## Surface energy and mean nearest-neighbour distance for a set of films with (001) faces

The surface energy and mean nearest-neighbour distance in this table were calculated for 11 films with (001) faces with rigid-ion Morse. The calculations were run in LAMMPS 22 Jul 2025.

| crystal | crystal structure | film | surface energy (J/m²) | mean nearest-neighbour distance (Å) |
|---|---|---|---|---|
| CaO(001) | rock salt | 14.5 Å | 0.81 | 2.3872 |
| Ba2ZrO4(001) | I4/mmm | 20.2 Å | 0.62 | 2.2890 |
| MgO(001) | rock salt | 12.7 Å | 1.11 | 2.1165 |
| NiO(001) | rock salt | 8.4 Å | 1.11 | 2.0883 |
| Mg4ZnO5(001) | Immm | 7.5 Å | 2.04 | 2.0613 |
| SrMgO2(001) | Pnma | 5.7 Å | 1.08 | 2.0416 |
| LiFeO2(001) | I4_1/amd | 6.3 Å | 2.21 | 1.9977 |
| SnO2(001) | P4_2/mnm | 6.4 Å | 2.42 | 1.9453 |
| GeSnO4(001) | P2_1/c | 7.5 Å | 2.16 | 1.8427 |
| GeO2(001) | rutile | 10.2 Å | 2.58 | 1.8084 |
| MgGeO3(001) | C2/c | 10.2 Å | 1.43 | 1.7670 |

In general, the surface energy tends to be lower where the mean nearest-neighbour distance is larger, though not in every case. LiFeO2(001) goes against this trend. Its mean nearest-neighbour distance is larger than that of MgGeO3(001), 1.9977 Å against 1.7670 Å. Yet its surface energy is higher, 2.21 J/m² against 1.43 J/m². The mean nearest-neighbour distance is largest for CaO(001) and smallest for MgGeO3(001), with values of 2.3872 Å and 1.7670 Å. A similar mean nearest-neighbour distance does not mean a similar surface energy here: Mg4ZnO5(001) and SrMgO2(001) have mean nearest-neighbour distances of 2.0613 Å and 2.0416 Å, but surface energies of 2.04 J/m² and 1.08 J/m².